Films that contain arsenic compared by surface energy and work function

With r2SCAN in GPAW 26.7.0, we calculate the surface energy and work function of 9 films that contain arsenic and list them below.

| crystal | crystal structure | film | surface energy (J/m²) | work function (eV) |
|---|---|---|---|---|
| BaRu2As2(101) | I4/mmm | 11.8 Å | 1.302 | 4.180 |
| TaAs(110) | I4_1md | 7.3 Å | 2.015 | 4.206 |
| Nb2As3P(010) | Cm | 5.0 Å | 1.694 | 4.386 |
| Ni2BiAs(11-20) | P-6m2 | 7.6 Å | 0.803 | 4.640 |
| In3As2N(100) | I-4m2 | 8.1 Å | 0.572 | 4.812 |
| FeAs2(100) | Pnnm | 10.5 Å | 2.278 | 4.864 |
| TaAs2(100) | C2/m | 12.2 Å | 1.622 | 4.941 |
| SnAs(110) | rock salt | 8.1 Å | 0.509 | 4.954 |
| IrAs2(010) | P2_1/c | 9.1 Å | 1.493 | 4.978 |

Here the surface energy gives no clear guide to the work function. We find the largest work function for IrAs2(010), at 4.978 eV, and the smallest work function for BaRu2As2(101), at 4.180 eV.